### Computed lattice parameter a and lattice parameter b of selected crystals of space group P2 that contain oxygen

The table lists the lattice parameter a and lattice parameter b of 9 crystals of space group P2 that contain oxygen, calculated with PBEsol in the unnamed code.

| crystal | a (Å) | b (Å) |
|---|---|---|
| ZrTi3O8 | 4.660 | 5.539 |
| Na6WPbO8 | 5.560 | 6.652 |
| Si3SnO8 | 4.268 | 5.210 |
| Hf2TiSiO8 | 5.360 | 5.395 |
| Na6WSnO8 | 5.451 | 6.601 |
| HfSiSnO6 | 5.596 | 6.310 |
| MgMnW2O8 | 4.707 | 5.692 |
| SiSn2PbO8 | 4.622 | 5.668 |
| HfTi2VO8 | 4.610 | 5.511 |

The largest lattice parameter a in the table is found for HfSiSnO6 (5.596 Å), the smallest for Si3SnO8 (4.268 Å). The lattice parameter b and the lattice parameter a tend to rise together, with a larger lattice parameter b usually accompanied by a larger lattice parameter a. One departure from this is found for SiSn2PbO8 compared with Hf2TiSiO8. The lattice parameter b is larger for SiSn2PbO8 (5.668 Å against 5.395 Å), but the lattice parameter a is smaller (4.622 Å against 5.360 Å).